## Calculated volume per atom, Poisson's ratio and elastic constant C12 of crystals of space group P4mm

For 15 crystals of space group P4mm, we calculated the volume per atom, Poisson's ratio and elastic constant C12 with PET-OMat-S, using UPET 0.3.1, and the results are collected in the table below.

```
crystal,volume per atom (Å³),Poisson's ratio,C12 (GPa)
Cs2KLiCl4,36.5,0.346,14.3
KNaLi2Se2,23.0,0.257,7.7
BaTaAl4Au4,20.2,0.444,65.9
Hf2V2SiGe,16.3,0.325,175.1
TiTaRe2,15.9,0.309,175.8
Ti5Al10Rh,15.7,0.246,75.3
ScTaFeCo,14.9,0.289,92.7
NbAlCuRh,14.5,0.293,95.3
TiCoCuAg,14.2,0.370,131.9
Fe2Co3Ag3,13.9,0.343,100.1
TiNb2CoCu6,13.5,0.399,156.7
Al3CoCuPt,13.2,0.384,149.8
NiPdSi2,13.0,0.351,156.4
Al3Ni3CuPt,12.4,0.341,138.8
Hf2CrMoN4,10.7,0.306,195.2
```

Among these crystals, BaTaAl4Au4 has the highest Poisson's ratio at 0.444, while Ti5Al10Rh has the lowest at 0.246. Across these crystals, knowing the volume per atom says little about the Poisson's ratio.